Below are the Fermi velocity and density of states near the Fermi level of 6 crystals that contain carbon. All values come from optB86b-vdW calculations run in VASP 6.6.1. Geometries were taken from a prior relaxation with PBEsol.

```
crystal  structure  mean Fermi velocity (×10⁵ m/s)  DOS within 0.2 eV of the Fermi level (states/eV per atom)
TaNbC2        Pmm2                           3.542                                                        0.8
Ta2SiC        R-3m                           5.241                                                        0.6
TiCrC2        R-3m                           2.821                                                        0.5
WC            Cmcm                           7.090                                                        0.4
NbWC2       P4/mmm                           8.024                                                        0.4
Si2GeC         R3m                           7.713                                                        0.2
```

At 0.8 states/eV per atom, the density of states near the Fermi level of TaNbC2 is the highest in the table. The lowest is that of Si2GeC, at 0.2 states/eV per atom. Across the table, the density of states near the Fermi level tends to be lower in crystals whose Fermi velocity is higher. TaNbC2 departs from this pattern relative to TiCrC2. Its Fermi velocity is higher, 3.542 ×10⁵ m/s against 2.821 ×10⁵ m/s, while its density of states near the Fermi level is higher, 0.8 states/eV per atom against 0.5 states/eV per atom.